## Results for point defects in crystals that contain carbon (change in volume per atom, distance to the site's neighbours and maximum gap near the Fermi level)

For this table I ran tblite with GFN1-xTB on 8 point defects in crystals that contain carbon and took their change in volume per atom, distance to the site's neighbours and maximum gap near the Fermi level from the output.

| crystal | crystal structure | defect | change in volume (%) | mean distance to neighbours (Å) | max. gap near the Fermi level (eV) |
|---|---|---|---|---|---|
| Si7SnC8 | F-43m | 12.5% As | 8.17 | 2.301 | 0.539 |
| Si5SnC6 | P31m | N-doped, cell of 36 atoms | -0.28 | 1.943 | 2.708 |
| SiC7 | P-42m | B-doped, +0.8% biaxial strain in the (001) plane, cell of 32 atoms | 0.54 | 1.728 | 3.735 |
| SiC | wurtzite | 12.5% Sb, −0.75% biaxial strain in the (0001) plane | 2.97 | 2.183 | 1.203 |
| Si6SnC7 | R3m | 4.76% N | -0.52 | 1.952 | 1.464 |
| Si4SnC5 | P3m1 | 8.33% Ga | 1.25 | 2.101 | 2.054 |
| C | R-3m | Si-doped, cell of 32 atoms | 8.63 | 1.802 | 0.345 |
| GeC | P3m1 | Al-doped, cell of 30 atoms | 0.25 | 2.046 | 2.812 |

B-doped SiC7 comes out on top in maximum gap near the Fermi level at 3.735 eV, while Si-doped C sits at the bottom with 0.345 eV. There is a loose tendency for crystals with a larger change in volume per atom to have a smaller maximum gap near the Fermi level. An exception I noticed is B-doped SiC7: its change in volume per atom of 0.54 % is above the -0.52 % of Si6SnC7 with 4.76% N, but its maximum gap near the Fermi level, 3.735 eV, is larger than the 1.464 eV I get for Si6SnC7 with 4.76% N.